Using VASP at the PBEsol level, we computed the mean nearest-neighbour distance and density of 8 crystals of space group Pmn2_1. The table collects these results. No calculation is behind the mean atomic mass. The formula of each crystal determines it.

| crystal | mean nearest-neighbour distance (Å) | density (g/cm³) | mean atomic mass (u) |
|---|---|---|---|
| HfTaCN | 2.227 | 13.88 | 96.4 |
| ZrPtSi2 | 2.572 | 9.19 | 85.6 |
| ZrHfSiGe | 2.621 | 8.78 | 92.6 |
| TiCoGe2 | 2.436 | 7.53 | 63.0 |
| ZrPdSi2 | 2.561 | 6.84 | 63.5 |
| InBN2 | 1.700 | 6.51 | 38.4 |
| HfTiO4 | 1.883 | 4.34 | 48.4 |
| CaMgO2 | 2.080 | 2.95 | 24.1 |

Compare the mean nearest-neighbour distance with the mean atomic mass: where one is larger, the other is usually higher too. ZrPtSi2 and HfTaCN go against this. The mean nearest-neighbour distance is larger for ZrPtSi2 (2.572 Å) than for HfTaCN (2.227 Å), whereas the mean atomic mass of ZrPtSi2, 85.6 u, is lower than that of HfTaCN, 96.4 u. The mean nearest-neighbour distance ranges from 1.700 Å for InBN2 to 2.621 Å for ZrHfSiGe.